The table below lists the band gap, volume per atom and density of 10 crystals of four elements, calculated with LDA in GPAW. Mean atomic masses are listed for reference. They follow from the formulas rather than from the calculations. With LDA, calculated band gaps tend to fall below the measured values.

```
crystal     structure  band gap (eV)  volume per atom (Å³)  mean atomic mass (u)  density (g/cm³)
Sr2HfGeO6       Fm-3m          4.742                  12.0                 52.24            7.246
Ba2ZrHfO6      P4/mmm          3.315                  14.1                 64.04            7.527
NbAlPb2O6        Amm2          1.655                  11.8                 63.03            8.849
LuYPt2Sb2       P-4m2          0.288                  22.2                149.59           11.210
GaInSbP          Pmm2          0.000                  26.1                 84.32            5.374
Nb2Cr2SiC3       P3m1          0.000                  10.6                 44.24            6.906
GaInCu2Se4        I-4          0.000                  22.1                 78.44            5.889
Lu2Au2GeSn       P3m1          0.000                  20.2                155.87           12.805
ScInSeO2         P2/m          0.000                  16.0                 54.15            5.615
La2ZnAg4Pb       R-3m          0.000                  21.5                122.73            9.491
```

- No crystal here exceeds GaInSbP in volume per atom, and none falls below Nb2Cr2SiC3, whose value of 10.6 Å³ compares with 26.1 Å³ for GaInSbP.
- As a rule, though with exceptions, a crystal whose mean atomic mass is higher also has a larger volume per atom.
- Among the crystals that break the pattern are Lu2Au2GeSn and GaInSbP, where a higher mean atomic mass for Lu2Au2GeSn (155.87 u against 84.32 u) goes with a smaller volume per atom (20.2 Å³ against 26.1 Å³).
- Taking only the 4 crystals that contain oxygen, the volume per atom averages 13.5 Å³, whereas the others average 20.4 Å³.